The table lists surface energy, ionisation energy and minimum direct gap for 11 films that contain bismuth. All values were calculated with PBEsol in VASP 6.6.1.

| crystal | crystal structure | film | surface energy (J/m²) | ionisation energy (eV) | minimum direct gap (eV) |
|---|---|---|---|---|---|
| Ge2BiSbTe5(010) | Cm | 6.1 Å | 0.2 | 4.5 | 0.661 |
| InBiS3(010) | P2_1/m | 3.9 Å | 0.3 | 5.9 | 2.232 |
| AlGaInBiSb4(100) | I-4 | 12.8 Å | 0.3 | 4.9 | 0.576 |
| BiVO4(100) | I4_1/amd | 7.3 Å | 0.3 | 7.4 | 3.044 |
| Al3InBi3As(010) | Cm | 4.4 Å | 0.4 | 4.8 | 1.414 |
| K2ZnCdBi2(11-20) | P-6m2 | 7.2 Å | 0.4 | 3.8 | 0.221 |
| AlGaBi2(11-20) | P3m1 | 11.2 Å | 0.4 | 4.4 | 0.423 |
| CdBiBrO2(010) | P2_1/m | 4.2 Å | 0.4 | 6.7 | 3.025 |
| Al2BiAs(11-20) | R3m | 8.5 Å | 0.5 | 4.7 | 1.039 |
| B3BiSbAs(11-20) | P3m1 | 7.3 Å | 1.1 | 4.6 | 0.515 |
| Y2Ni2BiSb(11-20) | R3m | 4.5 Å | 1.3 | 3.5 | 0.322 |

The largest minimum direct gap belongs to BiVO4(100) (3.044 eV). The smallest minimum direct gap belongs to K2ZnCdBi2(11-20) (0.221 eV). Crystals with a higher ionisation energy mostly have a larger minimum direct gap as well. The trend is not strict.

Not every crystal fits. AlGaInBiSb4(100) has a higher ionisation energy than Al2BiAs(11-20) (4.9 eV against 4.7 eV), but a smaller minimum direct gap (0.576 eV against 1.039 eV). The 4 crystals that contain antimony have a mean minimum direct gap of 0.518 eV. The others average 1.628 eV.